### Calculated band gaps for crystals of four elements

The following table gives band gaps for 12 crystals of four elements, as calculated by GPAW 26.7.0 at the MS2 level. Structure relaxation was carried out with r2SCAN prior to the calculations reported here. Unlike the other columns, mean atomic mass does not come from the calculations but from the formula.

| crystal | structure | band gap (eV) | mean atomic mass (u) |
|---|---|---|---|
| Ga6Sb2P3N | P3m1 | 0.000 | 64.07 |
| AlInAsP | R3m | 1.722 | 61.92 |
| AlGa2BN4 | Pm | 3.134 | 29.16 |
| TaWMo2As4 | Pmm2 | 0.000 | 107.05 |
| Sc2GaInSe6 | R3 | 1.255 | 74.83 |
| Al2CuAgTe4 | P1 | 0.349 | 91.97 |
| ZrNbPb2O6 | Fm-3m | 0.000 | 69.45 |
| YScGa4N6 | Cm | 2.796 | 41.40 |
| Sc2SiGeO7 | Cm | 4.970 | 27.51 |
| ZrTiVSi3 | Amm2 | 0.000 | 45.71 |
| SrAl2SnO6 | I-42m | 1.258 | 35.63 |
| ScAl2InN4 | P4mm | 0.922 | 33.72 |

The data show a general tendency for band gap to fall as mean atomic mass rises. Sc2GaInSe6 departs from the tendency relative to ZrTiVSi3: mean atomic mass 74.83 u against 45.71 u, band gap 1.255 eV against 0.000 eV. Its band gap is thus larger although its mean atomic mass is higher. A further exception is AlInAsP, which has the higher mean atomic mass (61.92 u against 33.72 u for ScAl2InN4), yet its band gap is larger than that of ScAl2InN4 (1.722 eV against 0.922 eV).